For 10 crystals that contain sulfur, minimum direct gaps were calculated with TPSS, using Quantum ESPRESSO. The table gives the results. The crystal structures were relaxed beforehand with PBEsol. The formula alone gives the mean atomic mass. It is not an output of the calculations.

\begin{tabular}{lrrr}
\hline
crystal & structure & minimum direct gap (eV) & mean atomic mass (u) \\
\hline
Ag6HS2Cl & C2 & 1.50 & 74.8 \\
SrHfS3 & P4mm & 1.34 & 72.5 \\
CdS & P3\_121 & 1.20 & 72.2 \\
CdS & rock salt & 2.07 & 72.2 \\
CdZnS2 & P-4m2 & 1.68 & 60.5 \\
CdZnS2 & Pm & 1.58 & 60.5 \\
ZnS & P6\_3mc & 2.43 & 48.7 \\
Al2S3 & R-3c & 3.10 & 30.0 \\
NaS & P6\_3/mmc & 1.52 & 27.5 \\
Li6HS2Cl & C2 & 4.07 & 14.2 \\
\hline
\end{tabular}

As a rule, where the mean atomic mass is higher, the minimum direct gap is smaller. CdS (rock salt) and NaS go against this. CdS (rock salt) has the higher mean atomic mass (72.2 u against 27.5 u), yet its minimum direct gap is larger: 2.07 eV against 1.52 eV. The same break shows for Ag6HS2Cl against CdS (P3_121). With the higher mean atomic mass, 74.8 u against 72.2 u, Ag6HS2Cl still has a minimum direct gap that is larger, 1.50 eV against 1.20 eV. The minimum direct gap ranges from 1.20 eV for CdS (P3_121) to 4.07 eV for Li6HS2Cl.